# Formation energy, shear modulus and maximum zone-centre phonon frequency without LO shift of crystals that contain selenium

For 9 crystals that contain selenium, the formation energy, shear modulus and maximum zone-centre phonon frequency without LO shift were calculated with rVV10. The calculations were run in the unnamed code, and the results are collected in the table below.

```
crystal     structure  formation energy (eV/atom)  shear modulus (GPa)  max. phonon at Γ, no LO shift (cm⁻¹)
Zr2Te3Se        P-3m1                     −0.9513                18.84                                   219
Zr3Te5Se           R3                     −0.9171                19.21                                   210
VW3Se2S6         P3m1                     −0.8193                34.15                                   409
HfIn2Se3       P2_1/m                     −0.8079                14.33                                   184
HfPtSe4          P2/m                     −0.7348                19.47                                   209
MoTeSe          P-6m2                     −0.3588                28.94                                   316
Bi4Te4SeS        P2/m                     −0.3131                19.45                                   167
WSnSe2S2         P3m1                     −0.3078                23.25                                   328
Ge3SnTeSe3         Pm                     −0.2585                12.97                                   198
```

The shear modulus ranges from 12.97 GPa for Ge3SnTeSe3 to 34.15 GPa for VW3Se2S6. Crystals with a higher shear modulus tend to have a higher maximum zone-centre phonon frequency without LO shift as well. The tendency does not hold for HfPtSe4 and Zr2Te3Se: HfPtSe4 has the higher shear modulus, 19.47 GPa against 18.84 GPa, but a lower maximum zone-centre phonon frequency without LO shift, 209 cm⁻¹ against 219 cm⁻¹. The 3 crystals that contain sulfur have a mean shear modulus of 25.62 GPa. For the others, the mean is 18.96 GPa.